### Calculated volume per atom and formation energy of crystals of two elements

The following table contains the calculated volume per atom and formation energy for 15 crystals of two elements. All values were obtained with MACE-MPA-0 in MACE 0.3.16.

| crystal | structure | volume per atom (Å³) | formation energy (eV/atom) |
|---|---|---|---|
| SiGe3 | R3m | 22.483 | 0.0111 |
| Mg3P2 | Pn-3m | 21.626 | -0.4922 |
| CrSb2 | I4/mcm | 20.953 | 0.1569 |
| TiNb3 | Fm-3m | 18.006 | 0.0190 |
| Al2Au | I4/mcm | 17.742 | -0.1949 |
| Hf3O | P312 | 17.255 | -1.4137 |
| Al5Ag | P4/mmm | 16.599 | -0.0090 |
| CoAg3 | Cu3Au type | 16.489 | 0.3503 |
| CuMo2 | fluorite | 16.249 | 0.9308 |
| IrRu3 | Pmm2 | 13.993 | -0.0390 |
| CoPd | CsCl type | 13.687 | 0.1806 |
| V4C | Pm-3m | 12.560 | -0.1302 |
| Mn5Co3 | I4/mmm | 10.838 | -0.0197 |
| Cr3B4 | Immm | 7.921 | -0.4744 |
| CoB | Pnma | 7.758 | -0.3553 |

The highest formation energy in the set belonged to CuMo2, at 0.9308 eV/atom, while Hf3O had the lowest formation energy, at -1.4137 eV/atom. The volume per atom and the formation energy did not show any consistent trend with respect to each other in this set.